**Calculated values of maximum gap near the Fermi level and maximum atomic spin moment for point defects in crystals that contain sodium**

The table below lists the maximum gap near the Fermi level and maximum atomic spin moment of 9 point defects in crystals that contain sodium, as they were calculated with LDA in VASP. The atomic positions and cells had been relaxed with PBEsol before the present calculations were made.

```
crystal   crystal structure                                      defect  max. gap near the Fermi level (eV)  max. spin moment of an atom (μB)
PaNa3F8              I4/mmm                                     12.5% O                               3.004                             0.657
NaNO3                  R-3c                                      25% Ge                               2.555                             0.279
Na2WO4               spinel          Na-on-W antisite, cell of 56 atoms                               4.079                             0.904
NaScO2                 R-3m                  Pb-doped, cell of 28 atoms                               2.089                             0.211
Na2SiO3              Cmc2_1                Na vacancy, cell of 35 atoms                               3.849                             0.128
Na2SeO4                Fddd         Na-on-Se antisite, cell of 28 atoms                               2.347                             0.921
NaHO                 P2_1/m                   N-doped, cell of 24 atoms                               1.598                             0.558
Na4BrCl3              Pm-3m                  Te-doped, cell of 32 atoms                               2.925                             0.397
Na6WSnO8                 P2  Na vacancy (site 2 of 6), cell of 31 atoms                               2.786                             0.223
```

The values of the maximum gap near the Fermi level spanned the range between N-doped NaHO, with 1.598 eV, and the Na-on-W antisite in Na2WO4, with 4.079 eV. The values of the maximum atomic spin moment were scattered without a clear pattern when set against the maximum gap near the Fermi level.